The following table gathers 11 crystals that contain fluorine. For each of them, the elastic constant C44 and formation energy were obtained by calculation with PET-MAD-S 1.6 in UPET 0.3.1.

```
crystal                    C44 (GPa)  formation energy (eV/atom)
Sr3CdF8 (Pm-3m)                26.50                      −3.820
RbMgF3 (cubic perovskite)      53.85                      −3.566
BaLiGaF6 (P312)                32.78                      −3.461
NbSF2 (P4/mmm)                 25.18                      −2.269
Y2ClF (R3m)                    23.14                      −2.222
Li4CuAsF3 (P6/mmm)              9.00                      −1.806
LiCuBrF (R3m)                   9.86                      −1.556
ScZn2Se3F (P-6m2)               8.25                      −1.505
ZnCd2Br4F2 (I4/mmm)             3.32                      −1.423
Y3Ge2F (P-4m2)                 15.13                      −1.401
CuPbPF (P4/mmm)                18.67                      −0.667
```

- The highest elastic constant C44 in the table belongs to RbMgF3 (53.85 GPa), the lowest to ZnCd2Br4F2 (3.32 GPa).
- Crystals with a higher formation energy tend to have a lower elastic constant C44, though the rule is not without exceptions.
- Exceptions exist, and CuPbPF and Li4CuAsF3 provide one. Although CuPbPF has the higher formation energy of the two, −0.667 eV/atom against −1.806 eV/atom, its elastic constant C44 of 18.67 GPa is higher than that of Li4CuAsF3, 9.00 GPa.
- Y3Ge2F and ScZn2Se3F also do not follow the tendency. With −1.401 eV/atom, the formation energy of Y3Ge2F is higher than the −1.505 eV/atom of ScZn2Se3F, while the elastic constant C44 of Y3Ge2F, 15.13 GPa, is higher than that of ScZn2Se3F, 8.25 GPa.